### Debye temperature and longitudinal speed of sound for a set of crystals that contain selenium

Here you find 12 crystals that contain selenium with their Debye temperature and longitudinal speed of sound, all calculated with PET-OMAD-S+D3(BJ) using UPET.

| crystal | structure | elastic Debye temperature (K) | longitudinal speed of sound (km/s) |
|---|---|---|---|
| BaSeS | Cc | 145 | 3.125 |
| Zn3Cd2HgTe3Se3 | P31m | 170 | 3.355 |
| Cd3TeSeS | Pmm2 | 173 | 3.572 |
| Cd4Se3S | P-43m | 175 | 3.667 |
| Cd2SeS | P-4m2 | 183 | 3.817 |
| ZnCd3Se4 | Pc | 190 | 3.704 |
| Mg2ZnCdSe4 | P3m1 | 205 | 4.048 |
| ScSbTe2Se | P2_1/m | 218 | 3.438 |
| MgZnSe2 | P6_3mc | 238 | 4.297 |
| ZnCu2SnSe2S2 | P1 | 263 | 4.487 |
| LiGaSeS | P2/c | 331 | 4.654 |
| Be3CdSe3S | R3m | 343 | 5.118 |

As a rule, where the Debye temperature is higher, the longitudinal speed of sound is higher too. Not every pair fits. The longitudinal speed of sound of ScSbTe2Se is lower than that of Cd2SeS (3.438 km/s against 3.817 km/s), although the Debye temperature of ScSbTe2Se is higher (218 K against 183 K).